### Calculated formation energy and density for crystals of space group P2/m

We calculated the formation energy and density of 12 crystals of space group P2/m with r2SCAN, using VASP. The table shows the results. The column for mean atomic mass follows from the formula of each crystal and does not depend on the calculations.

| crystal | formation energy (eV/atom) | mean atomic mass (u) | density (g/cm³) |
|---|---|---|---|
| CuAu3Sn2Sb2 | -0.0492 | 141.92 | 10.543 |
| Hg6Te5Se | -0.0743 | 160.04 | 9.067 |
| AlIn5N6 | -0.1159 | 57.09 | 7.922 |
| MnNiPdPt | -0.2888 | 103.78 | 12.338 |
| ScAg2AsS4 | -0.7392 | 57.98 | 5.020 |
| Ta6CN5 | -0.9539 | 97.31 | 14.960 |
| Y2Sc2AlInAs6 | -1.0933 | 71.59 | 5.365 |
| ScAl2InN4 | -1.1629 | 33.72 | 5.524 |
| Ru3WO8 | -1.4718 | 51.25 | 7.923 |
| YSc4InN6 | -1.7699 | 38.97 | 5.303 |
| ZrHf5N6 | -1.9906 | 88.98 | 12.756 |
| Hf3GeO8 | -3.3403 | 61.34 | 8.748 |

Crystals with a higher mean atomic mass mostly have a higher density as well. Compared with Ta6CN5, Hg6Te5Se has a higher mean atomic mass (160.04 u against 97.31 u) but a lower density (9.067 g/cm³ against 14.960 g/cm³), which runs against the trend.

The atoms of Hg6Te5Se are heavier on average, yet Hg6Te5Se is the less dense of the two. This is because they take up more room, with a volume per atom of 29.310 Å³ against 10.801 Å³ for Ta6CN5. For the 4 crystals that contain scandium, the mean density comes to 5.303 g/cm³. The remaining crystals have a mean of 10.532 g/cm³. Among these crystals, the density is highest for Ta6CN5 (14.960 g/cm³) and lowest for ScAg2AsS4 (5.020 g/cm³).